Calculated net spin moment per atom and mean nearest-neighbour distance of sheets that contain selenium

The following table collects calculated values of the net spin moment per atom and mean nearest-neighbour distance for 6 sheets that contain selenium. Each value was obtained with rev-vdW-DF2, as implemented in VASP 6.6.1.

```
crystal                       form  net moment per atom (μB)  mean nearest-neighbour distance (Å)
NiSnP2Se6             single layer                       0.2                               2.3508
CrPt3Se8                  2 layers                       0.2                               2.5156
NbCrSe2S2                 2 layers                       0.4                               2.4286
MnNiSe2               single layer                       0.8                               2.3574
TiMnSe3                   2 layers                       0.9                               2.5357
Cr2TeSe2   turned 180°, Te over Cr                       1.2                               2.5812
```

The mean nearest-neighbour distance ranges from 2.3508 Å for NiSnP2Se6 to 2.5812 Å for Cr2TeSe2. Where the net spin moment per atom is larger, the mean nearest-neighbour distance is mostly larger too. The tendency does not hold for MnNiSe2 and CrPt3Se8: MnNiSe2 has the larger net spin moment per atom, 0.8 μB against 0.2 μB, but a smaller mean nearest-neighbour distance, 2.3574 Å against 2.5156 Å.